# Lattice parameter a and elastic constant C44 across crystals of space group I4/m that contain tungsten

The table below lists the lattice parameter a and elastic constant C44 of 8 crystals of space group I4/m that contain tungsten, all calculated with PET-OMat-S in UPET 0.3.1.

```
crystal     a (Å)  C44 (GPa)
Ba2CuWSe6  6.6256          5
Li4WO4     7.7077         24
Au4W       6.5572         33
Cu4W       5.7322         53
Ni4W       5.7291        135
Pt4W       6.2944        135
Fe4W       5.6697        140
Co4W       5.6804        162
```

Broadly, the crystals with a higher elastic constant C44 are the ones with a smaller lattice parameter a, though there are exceptions. It doesn't hold for Li4WO4 and Ba2CuWSe6. With 24 GPa against 5 GPa, Li4WO4 has the higher elastic constant C44 of the two, yet its lattice parameter a (7.7077 Å) is larger than that of Ba2CuWSe6 (6.6256 Å).